Here we have 11 crystals of three elements. Their formation energy, mean nearest-neighbour distance and density were computed with PBEsol, using VASP 6.6.1.

```json
[
  {"crystal": "TiSiO4", "structure": "P-6m2", "formation energy (eV/atom)": -2.962, "mean nearest-neighbour distance (Å)": 1.6662, "density (g/cm³)": 1.88},
  {"crystal": "Ge3Sn3N8", "structure": "P-6", "formation energy (eV/atom)": 0.031, "mean nearest-neighbour distance (Å)": 1.8971, "density (g/cm³)": 5.73},
  {"crystal": "Cd2As2O7", "structure": "Fd-3m", "formation energy (eV/atom)": -1.248, "mean nearest-neighbour distance (Å)": 1.9430, "density (g/cm³)": 6.78},
  {"crystal": "EuVS4", "structure": "I4_1/amd", "formation energy (eV/atom)": -1.098, "mean nearest-neighbour distance (Å)": 2.2417, "density (g/cm³)": 3.76},
  {"crystal": "AlGa5P6", "structure": "Pm", "formation energy (eV/atom)": -0.432, "mean nearest-neighbour distance (Å)": 2.3553, "density (g/cm³)": 3.85},
  {"crystal": "Al6Co5Pd", "structure": "C2/m", "formation energy (eV/atom)": -0.635, "mean nearest-neighbour distance (Å)": 2.4485, "density (g/cm³)": 6.62},
  {"crystal": "LaAl2Ni", "structure": "Cmmm", "formation energy (eV/atom)": -0.515, "mean nearest-neighbour distance (Å)": 2.6257, "density (g/cm³)": 5.26},
  {"crystal": "In2NiAu", "structure": "P2/m", "formation energy (eV/atom)": -0.191, "mean nearest-neighbour distance (Å)": 2.6574, "density (g/cm³)": 10.42},
  {"crystal": "Ba2HfSe4", "structure": "I4/mmm", "formation energy (eV/atom)": -1.761, "mean nearest-neighbour distance (Å)": 2.7534, "density (g/cm³)": 6.06},
  {"crystal": "Hf2VRh", "structure": "P4/mmm", "formation energy (eV/atom)": -0.424, "mean nearest-neighbour distance (Å)": 2.7932, "density (g/cm³)": 12.61},
  {"crystal": "Lu2BiP", "structure": "R-3m", "formation energy (eV/atom)": -1.136, "mean nearest-neighbour distance (Å)": 2.8229, "density (g/cm³)": 10.16}
]
```

- On the whole, the density follows the mean nearest-neighbour distance: a crystal with a larger mean nearest-neighbour distance usually has a higher density.
- The tendency does not hold for LaAl2Ni and Cd2As2O7. The mean nearest-neighbour distance is 2.6257 Å for LaAl2Ni and 1.9430 Å for Cd2As2O7, while the density is 5.26 g/cm³ and 6.78 g/cm³ respectively, so the density of LaAl2Ni is lower.
- With mean nearest-neighbour distances of 2.7534 Å and 2.7932 Å, Ba2HfSe4 and Hf2VRh are almost alike in this respect, yet their densities differ clearly (6.06 g/cm³ and 12.61 g/cm³).